Elastic constant C11, Young's modulus, longitudinal speed of sound and formation energy for a set of crystals that contain indium

The table below lists the elastic constant C11, Young's modulus, longitudinal speed of sound and formation energy of 10 crystals that contain indium, all calculated with r2SCAN in GPAW.

```
crystal,structure,C11 (GPa),Young's modulus (GPa),longitudinal speed of sound (km/s),formation energy (eV/atom)
In2CdSe4,I-4,41.3,40.32,3.1,-0.74
ZnIn2Se4,P-42m,58.0,54.83,3.6,-0.76
InCd2AgSe4,I-42m,63.1,39.10,3.6,-0.64
LaIn,CsCl type,64.0,58.11,3.5,-0.65
In2AgAsSe2,I-4m2,85.7,46.79,3.7,-0.48
MnIn2,P4/mmm,107.0,82.28,3.7,-0.05
In4SeC2S,I-4,120.1,100.74,4.8,0.00
AlInAsP,P3m1,124.8,96.21,5.4,-0.50
GaInP2,P-4m2,144.2,109.35,5.5,-0.42
InPd,CsCl type,155.2,93.66,4.1,-0.57
```

Crystals with a higher longitudinal speed of sound tend to have a higher elastic constant C11 as well, though the trend is not strict. The trend breaks for AlInAsP relative to InPd, where a higher longitudinal speed of sound (5.4 km/s rather than 4.1 km/s) comes with an elastic constant C11 that is lower, namely 124.8 GPa rather than 155.2 GPa. The longitudinal speed of sound is highest for GaInP2, at 5.5 km/s, and lowest for In2CdSe4, at 3.1 km/s.